# Table of gap between filled and empty levels, maximum atomic spin moment and maximum shift of a host atom for point defects in crystals that contain magnesium

We calculated the gap between filled and empty levels, maximum atomic spin moment and maximum shift of a host atom of 12 point defects in crystals that contain magnesium. The method was r2SCAN. The program was VASP. The results are collected in the table below.

| crystal | crystal structure | defect | gap between filled and empty levels (eV) | max. spin moment of an atom (μB) | max. shift of a host atom (Å) |
|---|---|---|---|---|---|
| Ba3MgNb2O9 | P-3m1 | Ba vacancy (site 1 of 2), cell of 29 atoms | 0.00 | 0.371 | 0.065 |
| Mg3ZnO4 | Pm-3m | Zn vacancy, cell of 31 atoms | 0.00 | 0.138 | 0.135 |
| Mg2SiGeN4 | I-4 | Mg vacancy (site 2 of 2), cell of 39 atoms | 0.00 | 0.298 | 0.136 |
| MgO2 | Pa-3 | Mg vacancy, cell of 23 atoms | 0.00 | 0.184 | 0.109 |
| MgAl2S4 | spinel | Mg vacancy, cell of 27 atoms | 0.00 | 0.294 | 0.096 |
| Mg2ZnCdS4 | R3m | Mg vacancy (site 2 of 2), cell of 31 atoms | 0.00 | 0.286 | 0.099 |
| MgTe | wurtzite | Mg vacancy, cell of 35 atoms | 0.00 | 0.229 | 0.130 |
| MgZnO2 | Pm | Mg vacancy (site 3 of 3), cell of 23 atoms | 0.00 | 0.454 | 0.256 |
| Mg3In2SiO8 | Cm | In vacancy (site 1 of 2), cell of 27 atoms | 0.08 | 0.623 | 0.280 |
| Mg2Sn3O8 | P6_3mc | Mg vacancy (4-fold site), cell of 25 atoms | 0.70 | 0.557 | 0.210 |
| SrMg2N2 | P4mm | N interstitial, cell of 31 atoms | 0.75 | 0.293 | 0.753 |
| MgSiAs2O8 | Amm2 | H interstitial, cell of 25 atoms | 0.75 | 0.225 | 0.483 |

The maximum shift of a host atom and the gap between filled and empty levels tend to move together. Where the maximum shift of a host atom is larger, the gap between filled and empty levels is usually larger too. A few crystals may not follow this. Be careful with this trend. For the Mg vacancy in MgZnO2, the maximum shift of a host atom is 0.256 Å and the gap between filled and empty levels is 0.00 eV. For the Mg vacancy in Mg2Sn3O8, the maximum shift of a host atom is 0.210 Å and the gap between filled and empty levels is 0.70 eV. Here the larger maximum shift of a host atom comes with a gap between filled and empty levels that is smaller.